For 12 point defects in crystals that contain platinum, density of states near the Fermi level and change in volume per atom were calculated with PBE+D3(BJ) using GPAW. The results are listed below.

| crystal | crystal structure | defect | DOS within 0.4 eV of the Fermi level (states/eV per atom) | change in volume (%) |
|---|---|---|---|---|
| PtSnSe4 | P-3m1 | Al-doped, cell of 24 atoms | 0.19 | −3.083 |
| Pt2SnSe6 | P-3m1 | Br-doped, cell of 36 atoms | 0.25 | 1.584 |
| Pt2TeSe2S | Pm | 25% Bi | 0.26 | 3.299 |
| PtSe2 | CdI2 type | Bi-doped, +1.6% biaxial strain in the (0001) plane, cell of 27 atoms | 0.27 | 1.952 |
| PtTeS | P3m1 | 25% Sb | 0.30 | 5.749 |
| HfPtTeSe3 | P3m1 | 16.7% P, −1% biaxial strain in the (0001) plane | 0.31 | −1.347 |
| Pt3Te2Se4 | P3m1 | I-doped, cell of 36 atoms | 0.34 | 1.987 |
| TiPtSnSe6 | P3m1 | As-doped, cell of 36 atoms | 0.35 | −1.078 |
| Pt3Te4 | R-3m | Br-doped, cell of 28 atoms | 0.37 | −0.023 |
| Pt3Se5S | P3m1 | 20% Cl | 0.44 | 2.041 |
| PtTe | R-3m | 12.5% Sb | 0.45 | −0.184 |
| PtIrO4 | P-3m1 | 25% Cl, −1.6% biaxial strain in the (0001) plane | 0.92 | 12.388 |

The largest change in volume per atom in the table belongs to PtIrO4 with 25% Cl at 12.388 %, the smallest to Al-doped PtSnSe4 at −3.083 %. No clear link between change in volume per atom and density of states near the Fermi level appears in these data.